### Calculated maximum atomic spin moments for crystals that contain cobalt

The maximum atomic spin moments shown here for 8 crystals that contain cobalt come from PBEsol calculations run in FLEUR MaX-R8.1. Structures used here come from an earlier relaxation with PBE. Unlike the other columns, the mean atomic mass comes directly from the formula.

```
crystal      structure  mean atomic mass (u)  max. spin moment of an atom (μB)
Mn2Al3InCo2       Fmmm                  52.9                             1.908
FeCoSiGe          P2_1                  53.9                             0.775
Fe4CoNi2Cu      P4/mmm                  57.9                             2.650
Fe2Co3Ni3         Pmmm                  58.1                             2.734
TiMn2Co4Sb      P4/mmm                  64.4                             3.407
CoCu2Ag           Pmmm                  73.5                             1.594
MnCoNi3Pd3       P-4m2                  76.2                             3.814
CoNi9Pt2        P4/mmm                  81.4                             1.870
```

Maximum atomic spin moment ranges from 0.775 μB for FeCoSiGe to 3.814 μB for MnCoNi3Pd3. Mean atomic mass shows no clear dependence on maximum atomic spin moment here. Maximum atomic spin moment averages 3.043 μB among the 3 crystals that contain manganese and 1.925 μB among the others.